Calculated band gap and effective hole mass of crystals of four elements

The table below gives the band gap and effective hole mass for 11 crystals of four elements. All values were obtained from r2SCAN calculations carried out in VASP.

```
crystal             band gap (eV)  hole mass (mₑ)
MgIn2SnAs4 (Aem2)           0.339             0.1
Cd10Te3Se5S2 (Pm)           0.728             0.3
Li3LaBiP (P3m1)             0.451             0.3
Cd2SnPb2Se5 (R3m)           0.438             0.3
Hf2AlPt2Sb (I-42d)          1.154             0.5
Mg2AlCuTe4 (I-42m)          1.949             0.6
Zr2HfPb3S9 (P3m1)           1.057             0.8
BaSrHf2O6 (Fm-3m)           4.253             1.2
Mn2SeSO8 (Amm2)             1.765             1.3
InTlB2O6 (R-3)              2.116             1.5
ZrHfGe2O8 (Cm)              4.251             2.4
```

For the majority of entries, a crystal whose effective hole mass is larger than that of another also has a larger band gap. Comparing InTlB2O6 and BaSrHf2O6 shows a deviation from this behaviour, since InTlB2O6 combines a larger effective hole mass (1.5 mₑ against 1.2 mₑ) with a band gap that is smaller (2.116 eV against 4.253 eV). The largest band gap in the table belongs to BaSrHf2O6 (4.253 eV) and the smallest band gap to MgIn2SnAs4 (0.339 eV). Whether all of these crystals can actually be made is not something these calculations can show, and some are known only on paper.